The values of outward shift of the neighbours, maximum gap near the Fermi level and maximum shift of a host atom shown here for 12 point defects in crystals that contain silicon were obtained from calculations with PBE, run in VASP.

| crystal | crystal structure | defect | mean outward shift of neighbours (Å) | max. gap near the Fermi level (eV) | max. shift of a host atom (Å) |
|---|---|---|---|---|---|
| SiGe3O8 | C2 | O vacancy (site 1 of 4), cell of 23 atoms | -0.282 | 3.67 | 0.40 |
| SiS2 | I-42d | S vacancy, cell of 23 atoms | -0.345 | 2.66 | 0.52 |
| Si2GeN4 | R3m | Ge vacancy (4-fold site), cell of 27 atoms | 0.136 | 2.20 | 0.16 |
| Si3Ge3N8 | R-3m | Si-on-Ge antisite, cell of 28 atoms | -0.065 | 1.71 | 0.07 |
| TiSiO4 | Cmmm | Si-on-Ti antisite, −2% biaxial strain in the (001) plane, cell of 24 atoms | -0.106 | 1.28 | 0.14 |
| Lu2TaNbSi4O16 | P-4m2 | O vacancy (site 1 of 4), cell of 23 atoms | -0.222 | 1.12 | 0.23 |
| Si2Ge3SnN8 | Pm | N vacancy (site 8 of 8), cell of 27 atoms | -0.036 | 0.79 | 0.17 |
| SiC | P6_3mc | Si vacancy (site 1 of 2), −1.5% biaxial strain in the (0001) plane, cell of 31 atoms | 0.210 | 0.72 | 0.24 |
| OsSi | P2_13 | Os vacancy, cell of 31 atoms | -0.188 | 0.34 | 0.21 |
| TiSiC2 | P6_3mc | Si-on-C antisite (next to 3 Si and 1 Ti), cell of 32 atoms | 0.283 | 0.31 | 0.73 |
| Si3Sn | P-4m2 | Si-on-Sn antisite, cell of 32 atoms | -0.180 | 0.27 | 0.18 |
| Si4Ge3Sn3 | R3m | Si-on-Ge antisite (next to 1 Ge and 3 Si), cell of 30 atoms | -0.052 | 0.23 | 0.06 |

The maximum shift of a host atom ranges from 0.06 Å for the Si-on-Ge antisite in Si4Ge3Sn3 to 0.73 Å for the Si-on-C antisite in TiSiC2. Sorting the crystals by outward shift of the neighbours does not bring any clear order into their maximum shifts of a host atom.